For 6 point defects in crystals that contain phosphorus, the maximum gap near the Fermi level and change in volume per atom were computed at the PBE level with the unnamed plane-wave code. The values are given in the table.

<table>
<tr><th>crystal</th><th>crystal structure</th><th>defect</th><th>max. gap near the Fermi level (eV)</th><th>change in volume (%)</th></tr>
<tr><td>Al5As3P2</td><td>R3m</td><td>Sn-doped, cell of 30 atoms</td><td>0.6</td><td>1.901</td></tr>
<tr><td>Li4Zn4AsP3</td><td>P-43m</td><td>Sn-doped, cell of 48 atoms</td><td>0.7</td><td>1.452</td></tr>
<tr><td>SrHgPBr</td><td>Pmm2</td><td>Sb-doped, cell of 32 atoms</td><td>0.7</td><td>1.219</td></tr>
<tr><td>BeCdSn2P4</td><td>I-4</td><td>Sb-doped, cell of 32 atoms</td><td>0.6</td><td>0.818</td></tr>
<tr><td>In6AsP5</td><td>C222</td><td>Mg-doped, cell of 24 atoms</td><td>0.4</td><td>−0.635</td></tr>
<tr><td>MgGeP2</td><td>Pna2_1</td><td>Si-doped, cell of 32 atoms</td><td>1.4</td><td>−0.772</td></tr>
</table>

No clear relation between the maximum gap near the Fermi level and the change in volume per atom was found in this table. For the 3 crystals that contain arsenic, the mean maximum gap near the Fermi level came to 0.6 eV. For the remaining crystals it came to 0.9 eV.